For 13 films that contain lithium we calculated the density of states near the Fermi level and work function with PBE in SIESTA 5.4.2, and the table collects the results. We took the structures as relaxed with PBEsol and did not relax them again.

\begin{tabular}{lrrrr}
\hline
crystal & crystal structure & film & DOS within 0.2 eV of the Fermi level (states/eV per atom) & work function (eV) \\
\hline
LiPd2Ge(110) & Heusler & 8.5 Å & 0.385 & 4.04 \\
LiInSn(110) & half-Heusler & 7.1 Å & 0.209 & 3.90 \\
LiPd2Bi(110) & Heusler & 9.1 Å & 0.449 & 3.81 \\
LiTlGe(10-10) & P6\_3mc & 15.6 Å & 0.202 & 3.79 \\
LiSc2Cu3Si3(10-10) & – & 11 Å, Li at the surface & 0.475 & 3.63 \\
LiMnAs(100) & P4/nmm & 3.8 Å & 0.634 & 3.18 \\
LiGe(001) & I4\_1/amd & 22.9 Å & 0.190 & 3.17 \\
Li3GaIn(11-20) & R3m & 4.5 Å & 0.328 & 3.12 \\
Li5Al4(10-10) & P-3m1 & 15.4 Å & 0.268 & 3.09 \\
LiMg2(10-10) & P-3m1 & 5.5 Å & 0.557 & 2.99 \\
Na2Li4InSb(10-10) & R-3m & 5.6 Å & 0.353 & 2.42 \\
Li6ZnAg(10-10) & R-3m & 6.5 Å & 0.386 & 2.31 \\
Sr2LiGe3(010) & Pnnm & 17.6 Å & 0.190 & 2.05 \\
\hline
\end{tabular}

In this table there is no clear connection between the density of states near the Fermi level and the work function. LiPd2Ge(110) (0.385 states/eV per atom) and Li6ZnAg(10-10) (0.386 states/eV per atom) are close in density of states near the Fermi level. In work function they are clearly apart, at 4.04 eV and 2.31 eV.